Tabulated are calculated shear modulus, elastic constant C13, density and transverse speed of sound (PET-OMAD-S, UPET) for 13 crystals that contain silicon.

```
crystal    structure  shear modulus (GPa)  C13 (GPa)  density (g/cm³)  transverse speed of sound (km/s)
TaVSi2As2       P4mm                106.8       88.2              8.1                               3.6
W2Si3C5        I-4m2                 51.9      189.2              7.5                               2.6
AlAgSiSe4        I-4                 20.1       31.0              4.8                               2.0
ZrPd4Si          P-6                 38.0      151.5              9.9                               2.0
SiSe2       P4_12_12                 16.1        9.6              4.1                               2.0
NbV4Si3       I4/mcm                102.9      100.2              5.9                               4.2
SrCu2Si2      I4/mmm                 59.4       52.4              5.3                               3.3
Mg2SiSnN4        I-4                 70.8      127.0              4.3                               4.1
Si3N4         P6_3/m                107.6      116.7              3.2                               5.8
MoSi2         P6_222                133.3      129.3              6.4                               4.6
SiGeO4           I-4                 27.4       19.7              2.9                               3.0
NaAlSi        P4/nmm                 21.6       19.1              2.1                               3.2
SiSn2       I4_1/amd                 24.5       42.6              6.4                               2.0
```

Shear modulus and elastic constant C13 tend to increase together across the table. An exception is TaVSi2As2: its shear modulus is higher than that of ZrPd4Si (106.8 GPa against 38.0 GPa), yet its elastic constant C13 is lower (88.2 GPa against 151.5 GPa).